## Calculated volume per atom, density of states near the Fermi level and formation energy of crystals of space group I4mm

For this report, the volume per atom, density of states near the Fermi level and formation energy of 11 crystals of space group I4mm were calculated with LDA using Quantum ESPRESSO, and the results are collected in the following table. Unlike the other columns, the mean atomic mass was not calculated but taken from the formula of each crystal.

```
crystal,volume per atom (Å³),DOS within 0.2 eV of the Fermi level (states/eV per atom),formation energy (eV/atom),mean atomic mass (u)
Ni6SbSe2,13.24,0.77,-0.219,70.2
Ni6SbS2,12.50,0.77,-0.325,59.8
BaCaVO4,12.78,0.36,-3.064,41.8
SrPdGe3,19.64,0.35,-0.633,82.4
SrCaVO4,11.82,0.31,-3.178,34.7
BaAl2AuGe,21.26,0.31,-0.622,92.2
CaVPbO4,12.11,0.29,-2.529,51.7
SrAlAg2Sb,22.16,0.28,-0.444,90.4
SnP,21.21,0.24,-0.062,74.8
SrAuGe3,20.60,0.24,-0.478,100.5
BaAuSi2Ge,20.35,0.23,-0.478,92.6
```

Crystals with a higher mean atomic mass tend to have a larger volume per atom as well, although this is a general tendency and not a strict rule. When SrAuGe3 and SrAlAg2Sb are compared, the tendency is reversed: SrAuGe3 has the higher mean atomic mass, 100.5 u against 90.4 u, yet its volume per atom is smaller, 20.60 Å³ against 22.16 Å³. The crystals BaAuSi2Ge and SnP break the pattern as well, since BaAuSi2Ge combines the higher mean atomic mass of the two (92.6 u vs. 74.8 u) with a smaller volume per atom (20.35 Å³ vs. 21.21 Å³).